Worked example with point defects in crystals that contain hafnium: defect formation energy and density of states near the Fermi level

In this example, Quantum ESPRESSO 7.5 and PBE were used to calculate the defect formation energy and density of states near the Fermi level for 13 point defects in crystals that contain hafnium, and the results are collected in the table below.

```
crystal     crystal structure                                                                     defect  defect formation energy (eV)  DOS within 0.4 eV of the Fermi level (states/eV per atom)
HfWN2                     P-6                                 Hf vacancy (3-fold site), cell of 35 atoms                         4.795                                                      0.243
HfTiB2                 P2_1/m                                               Ti vacancy, cell of 31 atoms                         4.675                                                      0.556
Zr2HfTiN2                Amm2                                               Ti vacancy, cell of 23 atoms                         3.386                                                      0.598
Hf4SiCN2                 C2/m                                         Si-on-N antisite, cell of 24 atoms                         3.386                                                      0.351
HfTi3CN3               P4/mmm                                 Ti vacancy (next to 6 N), cell of 31 atoms                         3.105                                                      0.337
HfTiCN                    R3m                                           N interstitial, cell of 29 atoms                         2.544                                                      0.273
HfRh3              Cu3Au type                                               Rh vacancy, cell of 31 atoms                         2.478                                                      0.981
HfC                    I4/mmm  O interstitial, −0.8% biaxial strain in the (001) plane, cell of 33 atoms                         1.337                                                      0.140
HfMoCN                   P3m1                                                C vacancy, cell of 35 atoms                         0.828                                                      0.401
ZrHfCu2Si4               P4mm                                           N interstitial, cell of 33 atoms                         0.423                                                      0.304
Zr2HfN3                 P-3m1                          Hf-on-Zr antisite (site 2 of 2), cell of 36 atoms                         0.018                                                      0.268
HfTiN2                 P4/mmm                                        Ti-on-Hf antisite, cell of 32 atoms                        -0.029                                                      0.415
HfTi2N3                 P-3m1                                        Ti-on-Hf antisite, cell of 24 atoms                        -0.087                                                      0.401
```

The highest defect formation energy belongs to the Hf vacancy in HfWN2, at 4.795 eV. At the other end sits the Ti-on-Hf antisite in HfTi2N3, whose defect formation energy of -0.087 eV is the lowest in the table. A first guess might be that defect formation energy and density of states near the Fermi level go together, but in this table they show no clear relation. Here every defect is neutral, and the energies assume that atoms are exchanged with the pure elements.